What you see in the table are the maximum shift of a host atom, defect formation energy and density of states near the Fermi level of 10 nitrogen vacancies, calculated with r2SCAN using VASP 6.6.1.

```
crystal    crystal structure                                               defect  max. shift of a host atom (Å)  defect formation energy (eV)  DOS within 0.4 eV of the Fermi level (states/eV per atom)
SrN2                  I4/mmm                          N vacancy, cell of 23 atoms                          0.507                           0.9                                                        0.5
HfTi3C2N2               Pmmm  N vacancy (next to 2 Hf and 4 Ti), cell of 31 atoms                          0.097                           3.2                                                        0.3
TaMoN2              P6_3/mmc                          N vacancy, cell of 31 atoms                          0.099                           3.3                                                        0.3
ZrTi2N3               I4/mmm  N vacancy (next to 2 Ti and 4 Zr), cell of 29 atoms                          0.056                           3.4                                                        0.4
Zr3TiN4                Pm-3m  N vacancy (next to 2 Ti and 4 Zr), cell of 31 atoms                          0.100                           3.5                                                        0.4
ZrHf3N4               P4/mmm  N vacancy (next to 5 Hf and 1 Zr), cell of 31 atoms                          0.051                           3.6                                                        0.3
Zr2HfTiN4               Pmm2            N vacancy (site 3 of 4), cell of 31 atoms                          0.078                           3.6                                                        0.4
Zr4HfN5                 I4/m  N vacancy (next to 1 Hf and 5 Zr), cell of 29 atoms                          0.056                           3.6                                                        0.3
Hf2Ti2CN3             P4/mmm  N vacancy (next to 4 Hf and 2 Ti), cell of 31 atoms                          0.086                           4.0                                                        0.4
Ta3CN2                   R32                          N vacancy, cell of 23 atoms                          0.032                           4.1                                                        0.4
```

The maximum shift of a host atom is largest for the N vacancy in SrN2 (0.507 Å) and smallest for the N vacancy in Ta3CN2 (0.032 Å). Roughly speaking, the crystals with the larger maximum shift of a host atom are the ones with the lower defect formation energy, though there are exceptions. The N vacancy in Hf2Ti2CN3 and the N vacancy in ZrTi2N3 go against the trend. The N vacancy in Hf2Ti2CN3 has the larger maximum shift of a host atom of the two (0.086 Å versus 0.056 Å), but its defect formation energy of 4.0 eV is higher than the 3.4 eV we get for the N vacancy in ZrTi2N3. These defect energies are for neutral defects, with atoms exchanged with the pure elements.